## Band gap and lattice parameter a for a set of crystals with the fluorite structure

The table lists 11 crystals with the fluorite structure together with their band gap and lattice parameter a, calculated with MS2 in GPAW.

```json
[
  {"crystal": "CoSi2", "band gap (eV)": 0.0, "a (Å)": 5.336},
  {"crystal": "CuSn2", "band gap (eV)": 0.0, "a (Å)": 6.369},
  {"crystal": "TiH2", "band gap (eV)": 0.0, "a (Å)": 4.401},
  {"crystal": "AuGe2", "band gap (eV)": 0.0, "a (Å)": 6.190},
  {"crystal": "NiSi2", "band gap (eV)": 0.0, "a (Å)": 5.404},
  {"crystal": "TiSi2", "band gap (eV)": 0.0, "a (Å)": 5.938},
  {"crystal": "LiAl2", "band gap (eV)": 0.0, "a (Å)": 5.931},
  {"crystal": "SnF2", "band gap (eV)": 3.2, "a (Å)": 5.793},
  {"crystal": "ZrO2", "band gap (eV)": 3.8, "a (Å)": 5.073},
  {"crystal": "PbF2", "band gap (eV)": 4.4, "a (Å)": 5.906},
  {"crystal": "SrF2", "band gap (eV)": 7.3, "a (Å)": 5.809}
]
```

The lattice parameter a ranges from 4.401 Å for TiH2 to 6.369 Å for CuSn2. A relation between the band gap and the lattice parameter a is not apparent from these data.